# Calculated maximum atomic spin moment and maximum gap near the Fermi level of point defects in crystals that contain oxygen

Calculations with r2SCAN, run in VASP, supplied the maximum atomic spin moment and maximum gap near the Fermi level of the 12 point defects in crystals that contain oxygen collected in the table below. All values refer to crystal structures that were relaxed beforehand with PBEsol.

| crystal | crystal structure | defect | max. spin moment of an atom (μB) | max. gap near the Fermi level (eV) |
|---|---|---|---|---|
| La3NbO7 | Pnma | Eu-doped, cell of 44 atoms | 5.91 | 2.22 |
| MnO | R-3m | O vacancy, cell of 27 atoms | 4.43 | 1.28 |
| NiO | R-3m | Fe-doped, cell of 28 atoms | 3.53 | 1.99 |
| LiMnRhO4 | Imma | Mn-on-Rh antisite, cell of 28 atoms | 2.76 | 0.77 |
| Al2CuO4 | Imma | Cu-on-Al antisite (6-fold site), cell of 28 atoms | 0.83 | 1.99 |
| CaSO4 | Cmcm | 25% Y | 0.67 | 6.51 |
| HfSnO4 | Cmmm | Hf vacancy, cell of 23 atoms | 0.63 | 2.66 |
| Mg2ZrO4 | Imma | La-doped, cell of 28 atoms | 0.34 | 3.90 |
| MgSe2O5 | Pbcn | In-doped, cell of 32 atoms | 0.26 | 2.71 |
| GeO2 | Pbcn | Al-doped, cell of 24 atoms | 0.11 | 2.84 |
| ScAuO2 | R-3m | Pb-doped, cell of 28 atoms | 0.10 | 2.64 |
| KClO3 | R3m | Ba-doped, cell of 35 atoms | 0.08 | 4.97 |

As a rule, crystals with a larger maximum atomic spin moment here have a smaller maximum gap near the Fermi level, though the pattern is not without exceptions. The comparison between CaSO4 with 25% Y and Pb-doped ScAuO2 breaks the pattern. The maximum atomic spin moment is 0.67 μB for CaSO4 with 25% Y and 0.10 μB for Pb-doped ScAuO2, but the maximum gap near the Fermi level of CaSO4 with 25% Y, 6.51 eV, is larger than the 2.64 eV found for Pb-doped ScAuO2. Likewise, the maximum atomic spin moment of Eu-doped La3NbO7 is larger than that of the Mn-on-Rh antisite in LiMnRhO4, 5.91 μB against 2.76 μB, and still its maximum gap near the Fermi level is larger, with 2.22 eV for Eu-doped La3NbO7 compared with 0.77 eV for the Mn-on-Rh antisite in LiMnRhO4. At one end of the range stands CaSO4 with 25% Y, whose maximum gap near the Fermi level of 6.51 eV is the largest here. At the other end is the Mn-on-Rh antisite in LiMnRhO4, with 0.77 eV.